Crystals that contain aluminium and their calculated shear modulus, elastic constant C12 and minimum optical phonon frequency

Listed below are the calculated shear modulus, elastic constant C12 and minimum optical phonon frequency of 15 crystals that contain aluminium. All values come from PBEsol calculations carried out in VASP.

\begin{tabular}{lrrr}
\hline
crystal & shear modulus (GPa) & C12 (GPa) & min. optical phonon at Γ (cm⁻¹) \\
\hline
ZrAl6W (P4/mmm) & 92 & 124.1 & 121 \\
Al2GaSb2As (I-4m2) & 32 & 24.4 & 55 \\
Nb2Al3Pt (P6\_3/mmc) & 109 & 85.2 & 83 \\
LaAlPbO4 (I4mm) & 62 & 104.0 & 62 \\
LiZrAlPd (F-43m) & 70 & 93.2 & 186 \\
AlGa2P2N (I-4m2) & 56 & 42.6 & 109 \\
Al2Ga3InN6 (R3) & 99 & 125.9 & 127 \\
AlGa3PN3 (P3m1) & 80 & 91.8 & 68 \\
Al3InSb4 (P-4m2) & 27 & 23.0 & 41 \\
Al2Ga2Sb3As (R3m) & 28 & 40.9 & 38 \\
KNaAl2Te4 (I422) & 14 & 18.2 & 48 \\
TaAlCoCu (P4mm) & 85 & 153.5 & 136 \\
TaAlMoC (P-6m2) & 130 & 87.6 & 69 \\
AlGa4N5 (I-4) & 109 & 116.0 & 191 \\
Al2Fe (I4/mmm) & 116 & 96.3 & 267 \\
\hline
\end{tabular}

As a general tendency, the minimum optical phonon frequency is higher where the shear modulus is higher. The tendency does not hold for every pair. For TaAlMoC, the shear modulus is higher than for LiZrAlPd (130 GPa and 70 GPa), but the minimum optical phonon frequency is lower (69 cm⁻¹ and 186 cm⁻¹). The mean shear modulus is 29 GPa for the 3 crystals that contain antimony and 85 GPa for the others. Not all of the crystals considered here are necessarily accessible, since calculations of this kind do not decide that, and some exist only on paper.